The table lists elastic constants C12 for 13 crystals of space group R3m, calculated with PET-OMat-S in UPET. The formula alone gives the mean atomic mass. It is not a calculated result.

| crystal | mean atomic mass (u) | C12 (GPa) |
|---|---|---|
| InAu2BiSb2 | 160.21 | 59.1 |
| HfWMoC2 | 96.46 | 122.6 |
| Fe2CoPt | 91.43 | 136.5 |
| AlIn3SbAs3 | 89.75 | 29.9 |
| KLaTeS | 84.42 | 18.7 |
| CsYBr2Cl2 | 75.42 | 59.0 |
| Nb2Co9W | 75.00 | 155.8 |
| Co3Ni2Pd2 | 72.43 | 133.6 |
| CdRuP2 | 68.86 | 105.6 |
| ZnRuP2 | 57.10 | 103.8 |
| CoNiPdWSi8 | 52.71 | 131.3 |
| Fe3CoN | 48.09 | 120.1 |
| TiAl2Cu | 41.34 | 98.5 |

Across the table, elastic constant C12 and mean atomic mass vary without a clear relation. Averaged over the 5 crystals that contain cobalt, the elastic constant C12 is 135.5 GPa. Over the others it is 74.6 GPa.